For 8 crystals of space group Pm that contain carbon, the following table gives the volume per atom and density as calculated with PBE in CP2K. The mean atomic mass is included for reference and follows from the formula alone.

```
crystal	volume per atom (Å³)	mean atomic mass (u)	density (g/cm³)
TaNb2CN2	11.79	67.80	9.5
Si8GeC7	11.52	23.84	3.4
HfTa2W2MoC6	10.95	89.67	13.6
Ti4NbRuC3N3	10.17	38.62	6.3
Si4GeSnC2	16.76	40.96	4.1
HfTa2Mo3C6	11.01	75.03	11.3
HfTa2W3C6	10.92	97.00	14.7
Ta2Nb4C3N3	11.19	67.63	10.0
```

Of all the crystals in the table, HfTa2W3C6 has the highest density at 14.7 g/cm³, while Si8GeC7 has the lowest density at 3.4 g/cm³. If you sort the crystals by mean atomic mass, the density generally climbs along with it, if not at every single step. TaNb2CN2 goes against this: its mean atomic mass is higher than that of Ta2Nb4C3N3 (67.80 u against 67.63 u), yet its density is lower (9.5 g/cm³ against 10.0 g/cm³). For TaNb2CN2, the volume per atom is 11.79 Å³, while for Ta2Nb4C3N3 it is 11.19 Å³. That difference explains why TaNb2CN2 is less dense than Ta2Nb4C3N3 despite its heavier atoms, since density is the mean atomic mass divided by the volume per atom. On average, the density is 11.8 g/cm³ for the 5 crystals that contain tantalum and 4.6 g/cm³ for the rest.